For 12 crystals that contain silver, the elastic constant C11, elastic constant C33, elastic constant C12 and density were calculated with SevenNet-l3i5, using SevenNet 0.13.0, and are given below.

```
crystal	C11 (GPa)	C33 (GPa)	C12 (GPa)	density (g/cm³)
Li3AgH4F8 (R-3m)	54.0	115.38	25.45	2.834
K5AgSe3 (P-62m)	36.2	43.05	26.73	2.687
YAgSe2 (P3m1)	50.7	51.00	39.93	5.112
SrAg4Bi2 (R-3m)	49.5	40.89	44.62	8.834
InAgTeS (R3m)	71.7	70.09	46.80	6.618
LaAgO2 (R-3m)	136.1	203.13	60.14	5.841
InAgO2 (R-3m)	152.1	275.31	71.04	6.839
AlGa3Ag4O8 (R-3m)	221.2	401.41	77.70	6.742
Al4CoAg (R-3m)	142.4	138.94	89.20	4.418
Fe2Ag3Pd3 (P4mm)	150.2	131.92	101.07	10.123
CoAg (WC type)	225.3	213.90	143.96	9.492
AgRu3Si2 (P6/mmm)	224.2	246.31	170.28	8.155
```

The highest density in the table, 10.123 g/cm³, was found for Fe2Ag3Pd3. The lowest, 2.687 g/cm³, was found for K5AgSe3. Crystals with a higher elastic constant C12 mostly had a higher density as well. The tendency did not hold for Al4CoAg and SrAg4Bi2. Al4CoAg had an elastic constant C12 of 89.20 GPa and a density of 4.418 g/cm³, while SrAg4Bi2 had 44.62 GPa and 8.834 g/cm³, so the higher elastic constant C12 came with the lower density.